Calculated band gaps for crystals of space group Cmc2_1

For 7 crystals of space group Cmc2_1, the table gives the band gaps. These values come from calculations with SCAN, carried out in GPAW 26.7.0. Before these calculations, the structures had been relaxed with a different method, PBEsol. The mean atomic mass is not a calculated result. It follows directly from the formula.

<table>
<tr><th>crystal</th><th>mean atomic mass (u)</th><th>band gap (eV)</th></tr>
<tr><td>LiSi2N3</td><td>17.5</td><td>5.744</td></tr>
<tr><td>Si2N2O</td><td>20.0</td><td>5.541</td></tr>
<tr><td>MgGeO2</td><td>32.2</td><td>2.243</td></tr>
<tr><td>LiGe2N3</td><td>32.4</td><td>3.396</td></tr>
<tr><td>ZnGeO2</td><td>42.5</td><td>1.705</td></tr>
<tr><td>Ga2InN3</td><td>49.4</td><td>1.430</td></tr>
<tr><td>GePbO2</td><td>78.0</td><td>1.756</td></tr>
</table>

- The largest band gap in the table belongs to LiSi2N3, at 5.744 eV, and the smallest to Ga2InN3, at 1.430 eV.
- As a rule, though not a strict one, the crystals with a larger band gap are those with a lower mean atomic mass.
- The tendency does not always hold. For LiGe2N3 the band gap is 3.396 eV, for MgGeO2 it is 2.243 eV. The mean atomic mass of LiGe2N3 is 32.4 u, which is higher than the 32.2 u of MgGeO2.
- If we separate out the 4 crystals that contain nitrogen, their mean band gap is 4.028 eV, against 1.901 eV for the rest.